Below are the shear modulus and longitudinal speed of sound of 20 crystals of the NiAs type. These were computed, not measured. We used PET-OMat-S as run in UPET 0.3.1.

| crystal | shear modulus (GPa) | longitudinal speed of sound (km/s) |
|---|---|---|
| NbN | 176 | 8.30 |
| ZrN | 139 | 7.60 |
| MoN | 134 | 7.45 |
| WN | 129 | 5.89 |
| ZrS | 105 | 6.91 |
| CoRh | 102 | 5.05 |
| TaAs | 100 | 4.98 |
| CoPt | 96 | 4.60 |
| ZrSe | 86 | 5.78 |
| CoCu | 68 | 5.39 |
| AlRh | 66 | 5.74 |
| CoAg | 44 | 4.41 |
| ScTe | 32 | 4.40 |
| NiGe | 28 | 4.77 |
| PtSb | 24 | 3.49 |
| SmTe | 23 | 3.49 |
| PtPb | 23 | 2.76 |
| InTe | 17 | 3.14 |
| GaAs | 12 | 3.83 |
| GeSn | 11 | 3.10 |

The longitudinal speed of sound was highest for NbN (8.30 km/s) and lowest for PtPb (2.76 km/s). Longitudinal speed of sound and shear modulus tended to rise together. A higher longitudinal speed of sound usually came with a higher shear modulus. The tendency failed for ZrSe and CoRh. ZrSe had a higher longitudinal speed of sound (5.78 km/s against 5.05 km/s). But its shear modulus of 86 GPa was lower than the 102 GPa of CoRh.